Data set of crystals of three elements: band gaps

The table below gives band gaps for 8 crystals of three elements, calculated with r2SCAN using Quantum ESPRESSO. Before these calculations, all structures had been relaxed with PBEsol. Keep in mind that the mean atomic mass is fixed by the formula alone and is not a calculated result.

```
crystal           structure  band gap (eV)  mean atomic mass (u)
Ba3Ca3Hg4              Amm2            0.0                133.46
HfTa2C3               P-3m1            0.0                 96.07
ZrTiSi2              Pmn2_1            0.0                 48.82
NiPdSi2              Pmn2_1            0.0                 55.32
Sc3AlN4               Pm-3m            0.8                 27.23
ScAlN2                 C2/m            1.2                 24.99
Na3PS4                I-43m            2.6                 28.52
SrZrO3     cubic perovskite            4.0                 45.37
```

The band gap and the mean atomic mass mostly move in opposite directions: a larger band gap usually comes with a lower mean atomic mass. SrZrO3 and Sc3AlN4 go against this tendency. SrZrO3 has the larger band gap of the two (4.0 eV against 0.8 eV), yet its mean atomic mass (45.37 u) is higher than that of Sc3AlN4 (27.23 u).